The table below lists the maximum atomic spin moment, band gap on the k-point mesh and formation energy I have calculated so far for 9 crystals of space group C2, using PBE+U in VASP. Gaps under 0.1 eV are given as zero. The mean atomic mass column is taken from the formulas and not from any of the runs.

| crystal | max. spin moment of an atom (μB) | gap on the k-point mesh (eV) | formation energy (eV/atom) | mean atomic mass (u) |
|---|---|---|---|---|
| Mg3NiSi4O12 | 1.8 | 4.4 | -3.039 | 21.8 |
| LiCo2P2O8 | 3.0 | 0.8 | -2.258 | 24.2 |
| Li5Cr5Fe2O12 | 3.7 | 1.7 | -2.202 | 24.9 |
| MnCoP2O7 | 4.7 | 3.2 | -2.423 | 26.2 |
| V2Cr2O5F7 | 2.7 | 0.9 | -2.586 | 26.2 |
| Cr3AlFe2O8 | 3.7 | 2.8 | -2.359 | 30.2 |
| CrAg5Si2O8 | 3.0 | 0.2 | -1.576 | 48.5 |
| Ta2Zn2Cr2O9 | 3.7 | 0.9 | -2.513 | 49.4 |
| MnMoBiO6 | 3.9 | 0.4 | -1.876 | 50.7 |

I see a general tendency for a higher formation energy to go with a smaller band gap on the k-point mesh. The trend fails for Cr3AlFe2O8 and V2Cr2O5F7. Cr3AlFe2O8 leads in formation energy, -2.359 eV/atom to -2.586 eV/atom, and yet its band gap on the k-point mesh of 2.8 eV is larger than the 0.9 eV of V2Cr2O5F7. The formation energy ranges from -3.039 eV/atom for Mg3NiSi4O12 to -1.576 eV/atom for CrAg5Si2O8.